### Films with (010) faces: surface energy, ionisation energy and minimum direct gap

Below are the surface energy, ionisation energy and minimum direct gap of 15 films with (010) faces. All values were calculated with r2SCAN, using GPAW.

```json
[
  {"crystal": "ZrHfO4(010)", "crystal structure": "Pc", "film": "5.0 Å", "surface energy (J/m²)": 1.82, "ionisation energy (eV)": 7.503, "minimum direct gap (eV)": 4.0},
  {"crystal": "SnSiO4(010)", "crystal structure": "Cmmm", "film": "16.1 Å", "surface energy (J/m²)": 1.44, "ionisation energy (eV)": 7.418, "minimum direct gap (eV)": 2.3},
  {"crystal": "ScInN2(010)", "crystal structure": "Pmc2_1", "film": "18.3 Å", "surface energy (J/m²)": 1.43, "ionisation energy (eV)": 5.337, "minimum direct gap (eV)": 1.9},
  {"crystal": "Si2GeSnC2(010)", "crystal structure": "Cm", "film": "3.4 Å", "surface energy (J/m²)": 0.90, "ionisation energy (eV)": 5.186, "minimum direct gap (eV)": 1.7},
  {"crystal": "Ta2O5(010)", "crystal structure": "Cmmm", "film": "6.5 Å", "surface energy (J/m²)": 0.85, "ionisation energy (eV)": 5.890, "minimum direct gap (eV)": 3.5},
  {"crystal": "GeSe2O6(010)", "crystal structure": "P2_1/c", "film": "7.0 Å", "surface energy (J/m²)": 0.80, "ionisation energy (eV)": 7.747, "minimum direct gap (eV)": 3.8},
  {"crystal": "V2O5(010)", "crystal structure": "Pmmn", "film": "11.6 Å", "surface energy (J/m²)": 0.76, "ionisation energy (eV)": 6.902, "minimum direct gap (eV)": 1.9},
  {"crystal": "ZnSiAsP(010)", "crystal structure": "Cc", "film": "3.9 Å", "surface energy (J/m²)": 0.69, "ionisation energy (eV)": 5.849, "minimum direct gap (eV)": 1.6},
  {"crystal": "Al2InSb3(010)", "crystal structure": "Imm2", "film": "20.0 Å", "surface energy (J/m²)": 0.64, "ionisation energy (eV)": 4.941, "minimum direct gap (eV)": 1.4},
  {"crystal": "Al2InSb2As(010)", "crystal structure": "Cm", "film": "6.6 Å", "surface energy (J/m²)": 0.63, "ionisation energy (eV)": 5.142, "minimum direct gap (eV)": 0.8},
  {"crystal": "Al2GaInSb4(010)", "crystal structure": "Cm", "film": "11.0 Å", "surface energy (J/m²)": 0.56, "ionisation energy (eV)": 4.932, "minimum direct gap (eV)": 1.0},
  {"crystal": "AlIn2SbP2(010)", "crystal structure": "Imm2", "film": "4.3 Å", "surface energy (J/m²)": 0.54, "ionisation energy (eV)": 4.675, "minimum direct gap (eV)": 1.2},
  {"crystal": "In3SbAsP(010)", "crystal structure": "Imm2", "film": "4.4 Å", "surface energy (J/m²)": 0.45, "ionisation energy (eV)": 4.971, "minimum direct gap (eV)": 1.3},
  {"crystal": "CuAgS(010)", "crystal structure": "Cmcm", "film": "10.1 Å", "surface energy (J/m²)": 0.44, "ionisation energy (eV)": 4.948, "minimum direct gap (eV)": 1.1},
  {"crystal": "BiSI(010)", "crystal structure": "Pnma", "film": "6.2 Å", "surface energy (J/m²)": 0.39, "ionisation energy (eV)": 5.808, "minimum direct gap (eV)": 1.8}
]
```

The surface energy and the minimum direct gap tend to rise together. Compare Al2InSb2As(010) with BiSI(010): the surface energy is 0.63 J/m² and 0.39 J/m², so Al2InSb2As(010) has the higher surface energy. The minimum direct gap of Al2InSb2As(010) (0.8 eV) is nevertheless smaller than that of BiSI(010) (1.8 eV).